Calculations with MACE-MPA-0 in MACE give the formation energy, transverse speed of sound and bulk modulus of the 19 crystals that contain germanium listed below.

```json
[
  {"crystal": "SiGe5Sb8", "structure": "Pm", "formation energy (eV/atom)": 0.27, "transverse speed of sound (km/s)": 1.34, "bulk modulus (GPa)": 20},
  {"crystal": "Cd2Cu2Ag2GeSnSe8", "structure": "C2", "formation energy (eV/atom)": -0.35, "transverse speed of sound (km/s)": 1.60, "bulk modulus (GPa)": 46},
  {"crystal": "PdPtGe2", "structure": "Pmc2_1", "formation energy (eV/atom)": -0.48, "transverse speed of sound (km/s)": 1.95, "bulk modulus (GPa)": 128},
  {"crystal": "Al3PdPt3Ge", "structure": "P1", "formation energy (eV/atom)": -0.85, "transverse speed of sound (km/s)": 2.06, "bulk modulus (GPa)": 156},
  {"crystal": "Ge4SnC", "structure": "P2_1", "formation energy (eV/atom)": 0.31, "transverse speed of sound (km/s)": 2.07, "bulk modulus (GPa)": 69},
  {"crystal": "NiPdGe", "structure": "Amm2", "formation energy (eV/atom)": -0.40, "transverse speed of sound (km/s)": 2.12, "bulk modulus (GPa)": 152},
  {"crystal": "SiGe6O8", "structure": "F-43m", "formation energy (eV/atom)": -1.64, "transverse speed of sound (km/s)": 2.29, "bulk modulus (GPa)": 49},
  {"crystal": "Si2Ge4Sn3C", "structure": "Cm", "formation energy (eV/atom)": 0.26, "transverse speed of sound (km/s)": 2.32, "bulk modulus (GPa)": 61},
  {"crystal": "HfSi2GeO8", "structure": "P2_1", "formation energy (eV/atom)": -2.78, "transverse speed of sound (km/s)": 2.35, "bulk modulus (GPa)": 24},
  {"crystal": "TaNbGe2", "structure": "R-3m", "formation energy (eV/atom)": -0.02, "transverse speed of sound (km/s)": 2.39, "bulk modulus (GPa)": 145},
  {"crystal": "SrGeS3", "structure": "cubic perovskite", "formation energy (eV/atom)": -0.77, "transverse speed of sound (km/s)": 2.48, "bulk modulus (GPa)": 56},
  {"crystal": "Zr2Pt2Si3Ge", "structure": "Pmm2", "formation energy (eV/atom)": -0.66, "transverse speed of sound (km/s)": 2.54, "bulk modulus (GPa)": 125},
  {"crystal": "Si8GeSn3", "structure": "P31m", "formation energy (eV/atom)": 0.12, "transverse speed of sound (km/s)": 2.95, "bulk modulus (GPa)": 69},
  {"crystal": "MgTiGeSnO6", "structure": "R3", "formation energy (eV/atom)": -2.24, "transverse speed of sound (km/s)": 3.20, "bulk modulus (GPa)": 113},
  {"crystal": "Mg8Si2GeSn", "structure": "I4/mmm", "formation energy (eV/atom)": -0.17, "transverse speed of sound (km/s)": 3.31, "bulk modulus (GPa)": 51},
  {"crystal": "TiV2WGe8", "structure": "C222", "formation energy (eV/atom)": -0.19, "transverse speed of sound (km/s)": 3.50, "bulk modulus (GPa)": 152},
  {"crystal": "Si7Ge3", "structure": "R3m", "formation energy (eV/atom)": 0.01, "transverse speed of sound (km/s)": 3.80, "bulk modulus (GPa)": 83},
  {"crystal": "SiGe5N8", "structure": "I-4", "formation energy (eV/atom)": -0.19, "transverse speed of sound (km/s)": 4.27, "bulk modulus (GPa)": 187},
  {"crystal": "GeB4", "structure": "Cm", "formation energy (eV/atom)": 0.20, "transverse speed of sound (km/s)": 4.50, "bulk modulus (GPa)": 148}
]
```

The formation energy ranges from -2.78 eV/atom for HfSi2GeO8 to 0.31 eV/atom for Ge4SnC. No clear connection between the formation energy and the transverse speed of sound appears among these crystals. Among the 3 crystals that contain oxygen, the mean formation energy is -2.22 eV/atom. The other crystals give a mean of -0.18 eV/atom.